Point defects in crystals that contain copper and their maximum gap near the Fermi level, defect formation energy and maximum atomic spin moment

This section reports the maximum gap near the Fermi level, defect formation energy and maximum atomic spin moment of 7 point defects in crystals that contain copper. The values were computed at the PBE level using VASP 6.6.1.

```
crystal,crystal structure,defect,max. gap near the Fermi level (eV),defect formation energy (eV),max. spin moment of an atom (μB)
GaInCu2O4,P-6m2,"Cu-on-In antisite, cell of 48 atoms",0.26,2.3,0.7
CuRhO2,R-3m,"Cu-on-Rh antisite, cell of 28 atoms",0.69,0.3,0.6
TaCu3S4,P-43m,"Cu-on-Ta antisite, cell of 32 atoms",1.47,4.8,0.3
CuScO2,R-3m,"Cu vacancy, cell of 27 atoms",2.53,1.1,0.1
LaCuO2,R-3m,"Cu vacancy, cell of 31 atoms",2.65,1.5,0.1
La3CuGeSe7,P6_3,"Cu-on-Se antisite (site 1 of 3), cell of 24 atoms",0.83,3.0,0.1
AlGaCu2S4,I-4,"Cu vacancy (site 1 of 2), +2.25% biaxial strain in the (001) plane, cell of 31 atoms",1.25,0.8,0.1
```

- In this table, the maximum gap near the Fermi level and the defect formation energy show no clear relation.
- The 4 crystals that contain oxygen have a mean defect formation energy of 1.3 eV. For the others, the mean is 2.9 eV.
- The defect formation energy ranges from 0.3 eV for the Cu-on-Rh antisite in CuRhO2 to 4.8 eV for the Cu-on-Ta antisite in TaCu3S4.